Worked example: outward shift of the neighbours and maximum shift of a host atom of aluminium vacancies in crystals that contain phosphorus

The table below lists the outward shift of the neighbours and maximum shift of a host atom of 12 aluminium vacancies in crystals that contain phosphorus, all calculated with PBE in VASP.

```
crystal     crystal structure                                                defect  mean outward shift of neighbours (Å)  max. shift of a host atom (Å)
Al3GaP2N2                  Pm            Al vacancy (site 3 of 3), cell of 31 atoms                                  0.45                            0.5
Al4GaAs2P3               Imm2   Al vacancy (next to 2 As and 2 P), cell of 29 atoms                                 -0.13                            0.2
Al5GaAs5P                P3m1            Al vacancy (site 5 of 5), cell of 35 atoms                                  0.13                            1.6
AlBSbP                   Pmm2                          Al vacancy, cell of 31 atoms                                 -0.19                            0.3
Al2AsP                   P3m1   Al vacancy (next to 1 As and 3 P), cell of 35 atoms                                 -0.04                            0.2
AlInSbP                   R3m                          Al vacancy, cell of 27 atoms                                 -0.34                            0.4
Al4AsP3                   R3m            Al vacancy (site 1 of 4), cell of 31 atoms                                  0.01                            0.3
AlGaIn2P4                Pmm2                          Al vacancy, cell of 31 atoms                                 -0.06                            0.1
Al4Sb2AsP                 R3m  Al vacancy (next to 1 As and 3 Sb), cell of 31 atoms                                 -0.28                            0.3
AlGaPN                   P3m1            Al vacancy (next to 3 N), cell of 35 atoms                                  0.77                            0.8
Al4SbAsP2               P-42m                          Al vacancy, cell of 31 atoms                                 -0.23                            0.7
Al3SbAsP                 P3m1  Al vacancy (next to 1 As and 3 Sb), cell of 23 atoms                                 -0.30                            0.4
```

The maximum shift of a host atom ranges from 0.1 Å for the Al vacancy in AlGaIn2P4 up to 1.6 Å for the Al vacancy in Al5GaAs5P. Sorting the crystals by outward shift of the neighbours leaves the maximum shift of a host atom scattered, so within this table the two are not clearly related.